The following table holds calculated maximum atomic spin moment and mean nearest-neighbour distance for 13 films that contain iron. The calculations used PBEsol and were run in the unnamed code.

<table>
<tr><th>crystal</th><th>crystal structure</th><th>film</th><th>max. spin moment of an atom (μB)</th><th>mean nearest-neighbour distance (Å)</th></tr>
<tr><td>MnGaFeAs(001)</td><td>P2_1</td><td>4.7 Å</td><td>2.8</td><td>2.44</td></tr>
<tr><td>FeCo3(11-20)</td><td>P-6m2</td><td>7.4 Å</td><td>2.8</td><td>2.37</td></tr>
<tr><td>Cr3Fe4Ni2(10-10)</td><td>–</td><td>10 Å, Ni at the surface</td><td>2.0</td><td>2.36</td></tr>
<tr><td>Fe2Sb3As(010)</td><td>–</td><td>13 Å, As at the surface</td><td>0.9</td><td>2.43</td></tr>
<tr><td>FeCo5(11-20)</td><td>P-6m2</td><td>7.4 Å</td><td>2.8</td><td>2.37</td></tr>
<tr><td>Fe6Co5Ni(010)</td><td>Cmmm</td><td>11.9 Å</td><td>2.9</td><td>2.39</td></tr>
<tr><td>FeCo8(100)</td><td>I4/mmm</td><td>11.1 Å</td><td>2.6</td><td>2.38</td></tr>
<tr><td>V2AlFe3(101)</td><td>–</td><td>11 Å, Fe at the surface</td><td>1.8</td><td>2.35</td></tr>
<tr><td>Al5FeCu4(010)</td><td>C2/m</td><td>4.0 Å</td><td>1.8</td><td>2.45</td></tr>
<tr><td>FeCo2Ni2Pt(001)</td><td>–</td><td>10 Å, Fe at the surface</td><td>3.0</td><td>2.48</td></tr>
<tr><td>Fe2O3(0001)</td><td>R-3c</td><td>6.6 Å</td><td>3.0</td><td>1.83</td></tr>
<tr><td>CaFe2As2(100)</td><td>I4/mmm</td><td>5.9 Å</td><td>1.7</td><td>2.41</td></tr>
<tr><td>FeCoRu(010)</td><td>–</td><td>8 Å, Ru at the surface</td><td>2.3</td><td>2.40</td></tr>
</table>

No tendency connects the mean nearest-neighbour distance with the maximum atomic spin moment among these crystals. MnGaFeAs(001) and Al5FeCu4(010) have nearly the same mean nearest-neighbour distance, 2.44 Å and 2.45 Å, but clearly different maximum atomic spin moment: 2.8 μB against 1.8 μB.